Calculated maximum zone-centre phonon frequency without LO shift, minimum optical phonon frequency and density of crystals that contain carbon

Using the chgnet package at the CHGNet 0.3.0 level, the maximum zone-centre phonon frequency without LO shift, minimum optical phonon frequency and density were obtained for 13 crystals that contain carbon. They are listed below.

```
crystal	structure	max. phonon at Γ, no LO shift (cm⁻¹)	min. optical phonon at Γ (cm⁻¹)	density (g/cm³)
Rb2PtC2	P-3m1	1700	40	4.89
TiSiC2	P6_3mc	831	-53	3.58
ScAl3C3	P6_3/mmc	705	57	3.28
Si7C	R3	702	148	2.70
Si3C	P3m1	679	138	2.83
SiC	wurtzite	665	158	3.17
SiC	NiAs type	632	323	3.96
NbC	P6_3/mmc	571	121	6.46
Ti3CN2	P-3m1	564	119	5.19
Mo2C	Pbcn	537	68	8.95
Ti2InC	P6_3/mmc	468	42	6.02
TaC	P6_3/mmc	443	81	12.09
SrCoCO2	P4/mmm	226	-405	5.55
```

On the whole, the density is lower where the maximum zone-centre phonon frequency without LO shift is higher. The tendency does not hold for Rb2PtC2 and Si3C. Although Rb2PtC2 has the higher maximum zone-centre phonon frequency without LO shift of the two (1700 cm⁻¹, 679 cm⁻¹), its density of 4.89 g/cm³ is higher than the 2.83 g/cm³ of Si3C.

Negative values in the phonon table are to be read as imaginary frequencies. Their presence shows that the structure, as given, is unstable.